Calculations with SevenNet-l3i5, run in SevenNet 0.13.0, provide the outward shift of the neighbours and maximum shift of a host atom of the 14 point defects in crystals that contain oxygen in the table below.

\begin{tabular}{lrrrr}
\hline
crystal & crystal structure & defect & mean outward shift of neighbours (Å) & max. shift of a host atom (Å) \\
\hline
V2Cr2O7 & C2/m & V-on-Cr antisite, cell of 33 atoms & 0.005 & 0.057 \\
ZrHf3O8 & Amm2 & O vacancy (site 4 of 6), cell of 23 atoms & -0.071 & 0.167 \\
ScFeBi2O6 & R3 & Fe-on-Bi antisite (site 1 of 2), cell of 30 atoms & -0.226 & 0.376 \\
SiO2 & C2 & O vacancy (site 5 of 5), cell of 35 atoms & -0.232 & 0.236 \\
MgZnO2 & R-3m & O vacancy (next to 6 Mg), cell of 31 atoms & 0.033 & 0.033 \\
ScAlO3 & R32 & Sc-on-Al antisite, cell of 40 atoms & 0.119 & 0.162 \\
Sr2CrClO4 & Pbcm & O vacancy (site 2 of 2), cell of 31 atoms & 0.256 & 0.264 \\
CoCO3 & R-3c & O vacancy, cell of 39 atoms & 0.010 & 0.090 \\
LaAgO2 & R-3m & Ag-on-La antisite, cell of 28 atoms & 0.010 & 0.488 \\
Ru4Pb4O13 & F-43m & Pb vacancy, cell of 41 atoms & 0.160 & 0.264 \\
Ba2SrTi3O9 & Pm & O vacancy (site 1 of 9), cell of 29 atoms & 0.138 & 0.291 \\
AlInCuO4 & R3m & Al-on-Cu antisite, cell of 28 atoms & -0.130 & 0.204 \\
Li2MgMn3O8 & R-3m & Li vacancy, cell of 55 atoms & 0.023 & 0.102 \\
MgSiO3 & C2/m & Mg-on-Si antisite, cell of 30 atoms & 0.322 & 0.482 \\
\hline
\end{tabular}

- Of all entries, the Mg-on-Si antisite in MgSiO3 has the largest outward shift of the neighbours, at 0.322 Å, and the O vacancy in SiO2 the smallest outward shift of the neighbours, at −0.232 Å.
- In this table, the maximum shift of a host atom and the outward shift of the neighbours show no clear relation.
- Compare the Ag-on-La antisite in LaAgO2 and the Mg-on-Si antisite in MgSiO3: the maximum shift of a host atom is 0.488 Å and 0.482 Å, nearly equal, while the outward shift of the neighbours is 0.010 Å and 0.322 Å.